Computed density and volume per atom across crystals of space group Ia-3

For 9 crystals of space group Ia-3, the table gives the density and volume per atom. These are calculated values, obtained with SevenNet-l3i5 in SevenNet 0.13.0. The mean atomic mass in the table is taken from the formula, not from the calculations.

| crystal | mean atomic mass (u) | density (g/cm³) | volume per atom (Å³) |
|---|---|---|---|
| C | 12.0 | 3.6 | 5.608 |
| Al2O3 | 20.4 | 3.7 | 9.047 |
| Si | 28.1 | 2.5 | 18.450 |
| Y2O3 | 45.2 | 4.9 | 15.328 |
| In2O3 | 55.5 | 6.8 | 13.657 |
| La2O3 | 65.2 | 5.8 | 18.534 |
| Ge | 72.6 | 5.5 | 21.995 |
| Lu2O3 | 79.6 | 9.5 | 13.917 |
| Sn | 118.7 | 6.1 | 32.483 |

As a rough rule in this set, the larger the volume per atom, the higher the mean atomic mass, with some pairs breaking the pattern. The trend does not hold for Si compared with In2O3. Although Si has the larger volume per atom, 18.450 Å³ against 13.657 Å³, its mean atomic mass of 28.1 u is lower than the 55.5 u of In2O3.